We calculated the effective hole mass and band gap of 11 crystals that contain selenium with PBEsol in PySCF. The table gives the values. The mean atomic mass was taken from the chemical formula and was not calculated.

```
crystal         structure  hole mass (mₑ)  band gap (eV)  mean atomic mass (u)
KLiH2Se2            P-4m2             0.9           2.26                    34
Al2In2SeS5             C2             0.7           1.09                    52
Na2Se        antifluorite             0.7           1.96                    42
Al2In2Se3S3            C2             0.6           0.65                    62
BaSe3             P-42_1m             0.6           0.82                    94
TiPbSeO2             P4mm             0.5           0.88                    73
BaSe            rock salt             0.4           1.89                   108
Y2Se2S              P-6m2             0.3           0.65                    74
AlInHgSe4             I-4             0.2           0.88                    94
ZnSe               P6_3mc             0.2           1.17                    72
CdSe             wurtzite             0.2           0.49                    96
```

On the whole, the effective hole mass was smaller where the mean atomic mass was higher, although the tendency was not strict. BaSe3 did not follow this tendency. Its mean atomic mass was higher than that of ZnSe (94 u against 72 u), yet its effective hole mass was larger, at 0.6 mₑ against 0.2 mₑ.

BaSe and AlInHgSe4 were a further exception: BaSe had the higher mean atomic mass of the two (108 u against 94 u), yet its effective hole mass was larger than that of AlInHgSe4 (0.4 mₑ against 0.2 mₑ). For TiPbSeO2 and ZnSe, the mean atomic mass was almost the same (73 u and 72 u), while the effective hole mass was clearly different (0.5 mₑ and 0.2 mₑ).